### Calculated elastic constant C13, maximum zone-centre phonon frequency without LO shift and entropy at 298 K of crystals of space group I-4m2

Here we compare 10 crystals of space group I-4m2 by their elastic constant C13, maximum zone-centre phonon frequency without LO shift and entropy at 298 K. The values are not measured but calculated, with PET-OMAD-S in UPET.

```
crystal     C13 (GPa)  max. phonon at Γ, no LO shift (cm⁻¹)  entropy at 298 K (J/(K·mol of atoms))
GaIn2Sb3        34.73                                 198.9                                     43
MgZn2Te3        35.77                                 280.3                                     40
Ga3Sb2As        39.37                                 235.1                                     37
AlIn2Sb2P       39.57                                 321.2                                     37
In3SbP2         44.77                                 297.8                                     37
BeCd2Se3        49.98                                 470.2                                     36
Al2GaSb2As      41.02                                 341.1                                     34
SiGe5           48.32                                 382.2                                     30
B3SbAs2         73.75                                 684.2                                     18
TiSi2C3        134.62                                 816.3                                     12
```

By and large, maximum zone-centre phonon frequency without LO shift and elastic constant C13 rise together in this table, with a higher maximum zone-centre phonon frequency without LO shift usually meaning a higher elastic constant C13. Not every pair fits, however. For MgZn2Te3 and Ga3Sb2As the maximum zone-centre phonon frequency without LO shift is 280.3 cm⁻¹ and 235.1 cm⁻¹, and the elastic constant C13 is 35.77 GPa and 39.37 GPa, so the higher maximum zone-centre phonon frequency without LO shift here goes with the lower elastic constant C13. Of all the crystals listed, TiSi2C3 has the highest elastic constant C13 (134.62 GPa) and GaIn2Sb3 the lowest (34.73 GPa).